# Calculated outward shift of the neighbours, maximum gap near the Fermi level and defect formation energy for a set of point defects in crystals that contain aluminium

This screening covered 10 point defects in crystals that contain aluminium. Their outward shift of the neighbours, maximum gap near the Fermi level and defect formation energy were computed with PBEsol in GPAW and are collected in the table.

```
crystal     crystal structure                                                            defect  mean outward shift of neighbours (Å)  max. gap near the Fermi level (eV)  defect formation energy (eV)
Al3Ga2As5                 R3m                        Al vacancy (site 3 of 3), cell of 29 atoms                                 -0.25                                0.48                          3.72
InAlN2                   R-3m                               In-on-Al antisite, cell of 28 atoms                                  0.12                                1.87                          3.24
AlGaTe2                     –         Ga-on-Te antisite (next to 3 Ga), sheet, cell of 36 atoms                                  0.10                                0.77                          2.15
AlGa2As3                 Imm2                                      Ga vacancy, cell of 29 atoms                                 -0.28                                0.79                          3.52
AlGa4As5                  I-4                               Al-on-Ga antisite, cell of 30 atoms                                 -0.01                                0.79                         -0.23
Al4Bi2O9                 Pbam                                      Bi vacancy, cell of 29 atoms                                  0.24                                2.98                          7.06
Ga3AlAs4                 Pmm2                 As-on-Ga antisite (site 1 of 2), cell of 32 atoms                                  0.12                                0.20                          2.00
AlGa5Se3S3                  –  Ga vacancy (next to 1 Al, 2 S and 1 Se), sheet, cell of 35 atoms                                 -0.41                                1.76                          2.27
Al2Se3                     Cc                        Se vacancy (site 3 of 3), cell of 29 atoms                                  0.08                                1.89                          2.28
AlGaInAs3                P3m1                               Al-on-Ga antisite, cell of 24 atoms                                 -0.01                                0.31                         -0.26
```

The Bi vacancy in Al4Bi2O9 has the largest outward shift of the neighbours in the set, at 0.24 Å, while the smallest outward shift of the neighbours belongs to the Ga vacancy in AlGa5Se3S3, at -0.41 Å. No clear relation between outward shift of the neighbours and maximum gap near the Fermi level shows up in this table. If we split the table into crystals that contain gallium and those that do not, the 7 in the first group have a mean outward shift of the neighbours of -0.11 Å and the rest a mean of 0.15 Å.

All defects considered here are neutral. Their energies refer to exchanging atoms with the pure elements.